The table lists the calculated density of states near the Fermi level and defect formation energy of 14 oxygen interstitials. All values were obtained with r2SCAN in VASP.

| crystal | crystal structure | defect | DOS within 0.4 eV of the Fermi level (states/eV per atom) | defect formation energy (eV) |
|---|---|---|---|---|
| ZrHf2CN2 | P-3m1 | O interstitial, cell of 25 atoms | 0.2 | -0.83 |
| Si4Sn3 | R3m | O interstitial, cell of 43 atoms | 0.1 | -3.88 |
| Ca3LaSi8 | P-4m2 | O interstitial, cell of 25 atoms | 0.3 | -3.43 |
| Ir2P | antifluorite | O interstitial, cell of 25 atoms | 0.4 | 2.01 |
| Zr3Hf2NbN6 | P2/m | O interstitial, cell of 25 atoms | 0.3 | -0.70 |
| Zr3Ag | Cu3Au type | O interstitial, cell of 33 atoms | 1.1 | -5.87 |
| VIr3 | Cu3Au type | O interstitial, cell of 33 atoms | 0.6 | 1.87 |
| NbV3O8 | Cmmm | O interstitial, cell of 25 atoms | 0.2 | 0.95 |
| Ga2Ag9Sn | P-3m1 | O interstitial, cell of 37 atoms | 0.3 | -1.15 |
| AuSn4 | C2/c | O interstitial, cell of 31 atoms | 0.4 | -2.01 |
| HfTi3N4 | Pm-3m | O interstitial, cell of 33 atoms | 0.4 | 0.92 |
| NiSi | Pmmn | O interstitial, cell of 33 atoms | 0.3 | 0.58 |
| La | fcc | O interstitial, cell of 37 atoms | 1.5 | -5.97 |
| NbSiC2 | R3m | O interstitial, cell of 29 atoms | 0.4 | -1.43 |

The defect formation energy ranges from -5.97 eV for the O interstitial in La to 2.01 eV for the O interstitial in Ir2P. A systematic dependence of the density of states near the Fermi level on the defect formation energy cannot be identified from these data.

The defects are neutral, and their energies refer to atoms exchanged with the pure elements.